For 11 oxygen vacancies, the maximum shift of a host atom and outward shift of the neighbours were calculated with PBE. The calculations were run in the unnamed code, and the results are collected in the table.

| crystal | crystal structure | defect | max. shift of a host atom (Å) | mean outward shift of neighbours (Å) |
|---|---|---|---|---|
| TiSi2O6 | C2 | O vacancy (site 3 of 3), cell of 35 atoms | 0.4 | −0.3 |
| TaInO4 | P2/c | O vacancy (next to 1 In and 2 Ta), cell of 23 atoms | 0.7 | −0.1 |
| CoPdO2 | R-3m | O vacancy, cell of 27 atoms | 0.2 | −0.1 |
| MnIn2FeO6 | P-6m2 | O vacancy (next to 3 Fe), cell of 29 atoms | 0.2 | 0.2 |
| Na2FeO4 | Cmcm | O vacancy (4-fold site), cell of 27 atoms | 0.5 | 0.4 |
| V2MnFeO7 | C2 | O vacancy (site 2 of 4), cell of 32 atoms | 0.4 | 0.2 |
| BaSrTi2O6 | P4mm | O vacancy (site 1 of 4), cell of 29 atoms | 0.2 | 0.1 |
| Mg3Zn5O8 | Cm | O vacancy (site 4 of 6), cell of 31 atoms | 0.2 | −0.2 |
| Ba3HfTi2O9 | Pmm2 | O vacancy (site 3 of 6), cell of 29 atoms | 0.3 | 0.3 |
| LaYNb2O8 | C2 | O vacancy (site 3 of 4), cell of 23 atoms | 0.2 | −0.1 |
| Ti2O3 | R-3c | O vacancy, cell of 39 atoms | 0.1 | 0.0 |

For the O vacancy in Na2FeO4, an outward shift of the neighbours of 0.4 Å is calculated, which is the largest in the table. The smallest outward shift of the neighbours is that of the O vacancy in TiSi2O6, −0.3 Å. Between maximum shift of a host atom and outward shift of the neighbours, no clear connection can be made out for these crystals. Averaged over the 3 crystals that contain iron, the outward shift of the neighbours is 0.3 Å. For the remaining crystals, the average is −0.1 Å.